**Point defects in crystals that contain cobalt, calculated defect formation energy and maximum shift of a host atom**

10 point defects in crystals that contain cobalt. Columns: defect formation energy and maximum shift of a host atom. Values calculated with r2SCAN, run in VASP 6.6.1.

| crystal | crystal structure | defect | defect formation energy (eV) | max. shift of a host atom (Å) |
|---|---|---|---|---|
| FeCo | CsCl type | Fe-on-Co antisite, cell of 32 atoms | -0.26 | 0.005 |
| CoNi3 | Cu3Au type | H interstitial, cell of 33 atoms | 0.23 | 0.045 |
| CoSi | P2_13 | Co vacancy, cell of 31 atoms | 0.33 | 0.095 |
| Co | fcc | N interstitial, cell of 28 atoms | 1.16 | 0.103 |
| CoS2 | Pa-3 | Co-on-S antisite, cell of 24 atoms | 1.77 | 0.116 |
| CoSbS | P2_13 | Co vacancy, cell of 23 atoms | 2.42 | 0.145 |
| TiCoSb | half-Heusler | Ti-on-Sb antisite, cell of 24 atoms | 2.85 | 0.098 |
| Co3NiSi8 | Pm-3m | Si-on-Co antisite, cell of 24 atoms | 3.12 | 0.131 |
| Zr4Co7Ge6 | Im-3m | Zr vacancy, cell of 33 atoms | 3.59 | 0.159 |
| CoNi2Si6 | I4/mmm | Si-on-Co antisite, cell of 36 atoms | 4.33 | 0.118 |

The highest defect formation energy belongs to the Si-on-Co antisite in CoNi2Si6 (4.33 eV) and the lowest to the Fe-on-Co antisite in FeCo (-0.26 eV). Crystals with a larger maximum shift of a host atom mostly have a higher defect formation energy as well. Counterexample: maximum shift of a host atom of the Co-on-S antisite in CoS2 is larger than that of the Ti-on-Sb antisite in TiCoSb (0.116 Å, 0.098 Å), yet the defect formation energy of the Co-on-S antisite in CoS2 is lower (1.77 eV, 2.85 eV). The Co vacancy in CoSbS against the Si-on-Co antisite in CoNi2Si6 is a further case. The maximum shift of a host atom of the Co vacancy in CoSbS is larger (0.145 Å against 0.118 Å), while its defect formation energy, at 2.42 eV, is lower than the 4.33 eV found for the Si-on-Co antisite in CoNi2Si6. The maximum shift of a host atom of the Co-on-S antisite in CoS2 (0.116 Å) is close to that of the Si-on-Co antisite in CoNi2Si6 (0.118 Å), but their defect formation energy values are 1.77 eV and 4.33 eV.

The defects are neutral. Their energies refer to atoms exchanged with the pure elements.